### Crystals of the CdI2 type that contain gold: density and lattice parameter a

The table below lists the density and lattice parameter a of 7 crystals of the CdI2 type that contain gold. All values were calculated with PBEsol in the unnamed plane-wave code.

```
crystal  density (g/cm³)  a (Å)
In2Au              10.51   3.49
Ga2Au              10.76   3.18
Al2Au               8.32   3.07
Ag2Au              13.64   2.88
LiAu2              14.10   2.82
AuPd2              14.76   2.79
Cu2Au              13.19   2.74
```

The density and the lattice parameter a tend to move in opposite directions here: a higher density usually comes with a smaller lattice parameter a. LiAu2 and Cu2Au go against this trend. LiAu2 has the higher density of the two (14.10 g/cm³ against 13.19 g/cm³), yet its lattice parameter a (2.82 Å) is larger than that of Cu2Au (2.74 Å).